**Maximum instantaneous d-shell moment and maximum lasting d-shell moment of crystals that contain tin**

Below are maximum instantaneous d-shell moment and maximum lasting d-shell moment of 9 crystals that contain tin. They come from PBEsol+DMFT calculations run in w2dynamics. All structures come from an earlier relaxation with PBEsol. The DMFT results are for the paramagnetic state at 600 K.

```
crystal,structure,max. instantaneous moment of a d shell (μB),max. lasting moment of a d shell (μB)
MnSn2,P4/mmm,3.077,2.7
Fe6SiSn2,P-62m,2.305,1.9
Ti3Sn,Pm-3n,1.694,0.3
MnSn,P6/mmm,2.805,2.3
MnCu4Sn,R3m,3.814,3.7
VSnO4,Pmn2_1,1.548,1.0
AuPd2Sn,P3m1,0.641,0.0
CoSn,P6/mmm,1.376,0.2
Ni3Sn,Cu3Au type,0.984,0.1
```

The maximum lasting d-shell moment ranges from 0.0 μB for AuPd2Sn to 3.7 μB for MnCu4Sn. Sorting by the maximum lasting d-shell moment roughly sorts the crystals by the maximum instantaneous d-shell moment as well, in the same direction. The tendency does not hold for VSnO4 and Ti3Sn. VSnO4 has a larger maximum lasting d-shell moment (1.0 μB vs. 0.3 μB). Its maximum instantaneous d-shell moment is nonetheless smaller (1.548 μB vs. 1.694 μB). The mean maximum lasting d-shell moment is 2.9 μB among the 3 crystals that contain manganese. It is 0.6 μB among the others.